Here are 17 crystals of space group Fm-3m with their mean nearest-neighbour distance, formation energy and density. The values come from MACE-MPA-0+D3(BJ) calculations run in MACE. The mean atomic mass is simply taken from each formula and isn't part of the calculated results.

| crystal | mean nearest-neighbour distance (Å) | formation energy (eV/atom) | density (g/cm³) | mean atomic mass (u) |
|---|---|---|---|---|
| Ca6SiGeO2 | 2.553 | -1.68 | 2.96 | 37.3 |
| Ca2OsH6 | 1.904 | -0.71 | 5.02 | 30.7 |
| Sr2ZrPbO6 | 2.260 | -2.65 | 6.33 | 57.0 |
| TiSnPb2O6 | 2.148 | -2.06 | 8.63 | 67.7 |
| Sr2HfSnO6 | 2.215 | -3.06 | 6.89 | 56.8 |
| Cs3ScBr6 | 3.036 | -2.05 | 3.56 | 92.3 |
| Sr2OsH6 | 1.944 | -0.67 | 5.66 | 41.3 |
| Sr2HfGeO6 | 2.098 | -3.11 | 7.00 | 52.2 |
| Ba2TaAlO6 | 2.153 | -3.24 | 7.51 | 57.9 |
| Cs3BiBr6 | 3.203 | -1.64 | 3.83 | 108.7 |
| Cs2LiLaCl6 | 2.831 | -2.39 | 3.42 | 62.4 |
| Sr2TiSnO6 | 2.135 | -2.94 | 5.70 | 43.8 |
| Na2TaNbO6 | 2.149 | -2.71 | 5.49 | 41.6 |
| Ca2TiSiO6 | 1.962 | -3.27 | 4.10 | 25.2 |
| Cs2LiLaBr6 | 2.981 | -2.16 | 4.19 | 89.1 |
| Ba2LaSbO6 | 2.254 | -2.87 | 6.40 | 63.1 |
| Sr2HfPbO6 | 2.236 | -2.74 | 7.46 | 65.7 |

Cs3BiBr6 has the largest mean nearest-neighbour distance in the table at 3.203 Å, and Ca2OsH6 the smallest at 1.904 Å. Mean atomic mass and mean nearest-neighbour distance tend to move together here. The crystals with a higher mean atomic mass mostly show a larger mean nearest-neighbour distance. TiSnPb2O6 and Ca6SiGeO2 go against this. TiSnPb2O6 has the higher mean atomic mass of the two (67.7 u against 37.3 u), yet its mean nearest-neighbour distance is smaller: 2.148 Å against 2.553 Å. A similar mean atomic mass doesn't mean a similar mean nearest-neighbour distance. Cs2LiLaCl6 has 62.4 u and Ba2LaSbO6 has 63.1 u, but their mean nearest-neighbour distance comes out at 2.831 Å and 2.254 Å.